### Screening of zinc-doped crystals: maximum gap near the Fermi level and distance to the site's neighbours

The 12 zinc-doped crystals considered here were each calculated with r2SCAN+D3(BJ)-ATM, using the unnamed plane-wave code, and their maximum gap near the Fermi level and distance to the site's neighbours are collected in the table.

```
crystal     crystal structure                      defect  max. gap near the Fermi level (eV)  mean distance to neighbours (Å)
Ga6AsP5                    Cm  Zn-doped, cell of 36 atoms                                0.81                             2.37
AlCuSe2                 I-42d  Zn-doped, cell of 40 atoms                                1.43                             2.47
YAlO3                    Pnma  Zn-doped, cell of 40 atoms                                5.90                             2.01
InCuTe2                 I-42d  Zn-doped, cell of 32 atoms                                0.40                             2.66
Al5Ga3AsP7                R3m  Zn-doped, cell of 48 atoms                                1.51                             2.36
Li2CdGeSe4              I-42m  Zn-doped, cell of 40 atoms                                1.90                             2.48
MgB4                     Pnma  Zn-doped, cell of 40 atoms                                0.24                             2.02
Sc3InN4                P4/mmm  Zn-doped, cell of 32 atoms                                0.50                             2.26
InSe                    P-6m2  Zn-doped, cell of 32 atoms                                0.31                             2.69
GaAgSe2                 I-42d  Zn-doped, cell of 40 atoms                                0.91                             2.43
LiCl                rock salt  Zn-doped, cell of 54 atoms                                4.05                             2.68
Al4Se3S                  P3m1  Zn-doped, cell of 32 atoms                                1.17                             2.41
```

Of all entries, Zn-doped YAlO3 has the largest maximum gap near the Fermi level and Zn-doped MgB4 the smallest maximum gap near the Fermi level, at 5.90 eV and 0.24 eV respectively. The data do not indicate a systematic dependence of the distance to the site's neighbours on the maximum gap near the Fermi level. The 3 crystals that contain indium have a mean maximum gap near the Fermi level of 0.40 eV, compared with 1.99 eV for the remaining ones.